### Mean nearest-neighbour distance and surface energy of films that contain aluminium

Using PET-OMAD-S in UPET, we computed the mean nearest-neighbour distance and surface energy of 8 films that contain aluminium. The table summarizes what came out.

| crystal | crystal structure | film | mean nearest-neighbour distance (Å) | surface energy (J/m²) |
|---|---|---|---|---|
| AlAgSe2(110) | I-42d | 8.4 Å | 2.41 | 0.38 |
| Al3InBi3As(010) | Cm | 6.6 Å | 2.63 | 0.41 |
| ZnAlGa(0001) | R-3m | 13.8 Å | 2.56 | 0.63 |
| Al3GaAs3P(11-20) | R3m | 8.0 Å | 2.40 | 0.78 |
| Al2Cd(100) | I4/mmm | 6.1 Å | 2.79 | 0.80 |
| Al3InP4(11-20) | P3m1 | 5.9 Å | 2.36 | 0.86 |
| GaAlN2(11-20) | P3m1 | 4.7 Å | 1.84 | 2.15 |
| AlN(11-20) | wurtzite | 9.4 Å | 1.85 | 2.37 |

In most rows, a larger mean nearest-neighbour distance is paired with a lower surface energy. Treat this as a tendency, not a rule. A counterexample: Al2Cd(100) (mean nearest-neighbour distance 2.79 Å, surface energy 0.80 J/m²) and AlAgSe2(110) (mean nearest-neighbour distance 2.41 Å, surface energy 0.38 J/m²). The mean nearest-neighbour distance of Al2Cd(100) is larger, yet its surface energy is higher.